# Computed density of states near the Fermi level and entropy at 298 K of elemental crystals

The following 11 elemental crystals were calculated with r2SCAN in VASP, and the table reports their density of states near the Fermi level and entropy at 298 K.

| crystal | structure | DOS within 0.2 eV of the Fermi level (states/eV per atom) | entropy at 298 K (J/(K·mol of atoms)) |
|---|---|---|---|
| Os | hcp | 0.6 | 32.1 |
| Rh | R-3m | 1.5 | 32.6 |
| Pd | R-3m | 2.3 | 38.2 |
| Mo | bcc | 0.6 | 28.5 |
| Cr | bcc | 0.6 | 21.8 |
| Ru | fcc | 1.0 | 32.0 |
| Cu | R-3m | 0.3 | 31.7 |
| Nb | bcc | 1.5 | 36.4 |
| Sc | hcp | 1.9 | 34.3 |
| Mn | fcc | 1.3 | 29.1 |
| Pd | P6_3/mmc | 2.1 | 38.1 |

Crystals with a higher entropy at 298 K tend to have a higher density of states near the Fermi level as well, although the trend is not without exceptions. A case that does not fit is the comparison of Os (entropy at 298 K 32.1 J/(K·mol of atoms), density of states near the Fermi level 0.6 states/eV per atom) with Mn (entropy at 298 K 29.1 J/(K·mol of atoms), density of states near the Fermi level 1.3 states/eV per atom), where the higher entropy at 298 K is accompanied by a lower density of states near the Fermi level. Another exception concerns Cu and Mo. Although the entropy at 298 K of Cu (31.7 J/(K·mol of atoms)) is higher than that of Mo (28.5 J/(K·mol of atoms)), the density of states near the Fermi level of Cu (0.3 states/eV per atom) is lower than that of Mo (0.6 states/eV per atom). Among the crystals listed, Pd (R-3m) has the highest entropy at 298 K, at 38.2 J/(K·mol of atoms), while Cr has the lowest, at 21.8 J/(K·mol of atoms). With entropies at 298 K of 32.1 J/(K·mol of atoms) and 32.6 J/(K·mol of atoms), Os and Rh are nearly alike in this respect, but their densities of states near the Fermi level, 0.6 states/eV per atom and 1.5 states/eV per atom, are clearly apart.